## Computed band gaps of crystals that contain germanium

We calculated band gaps for 12 crystals that contain germanium. The method was PBEsol and the program was GPAW. The results are collected in the table below. A different method, r2SCAN, was used to relax the structures first. One column needs no calculation at all. The mean atomic mass comes straight from the chemical formula.

```
crystal            structure  band gap (eV)  mean atomic mass (u)
Si2Ge5Sn                P3m1           0.00                  67.3
Zn2Ge           antifluorite           0.00                  67.8
Si2GeSn5                  Cm           0.00                  90.3
Si5Ge5Sn2               P3m1           0.00                  61.7
MnCu4HgGe2Te8           Amm2           0.00                 104.7
GeC5                    P3m1           1.05                  22.1
Hf3GeO8                 Pmmm           1.38                  61.3
GeSiC2                 P-4m2           1.41                  31.2
SiGe3O8                 C2/m           2.34                  31.2
Ge2SnO6                 C222           2.58                  40.0
Mg3ZnSi2Ge2O12            P1           3.05                  26.6
TiSiGeO6                  P2           4.09                  27.2
```

Averaged over the 5 crystals that contain oxygen, the band gap is 2.69 eV. Averaged over all other crystals, it is 0.35 eV. Compare the columns for band gap and mean atomic mass. Where the band gap is larger, the mean atomic mass is mostly lower. Not every pair fits. Compare Ge2SnO6 (band gap 2.58 eV, mean atomic mass 40.0 u) with GeC5 (band gap 1.05 eV, mean atomic mass 22.1 u). The band gap is larger for Ge2SnO6, and yet the mean atomic mass is higher. With PBEsol, calculated band gaps tend to come out smaller than the measured values.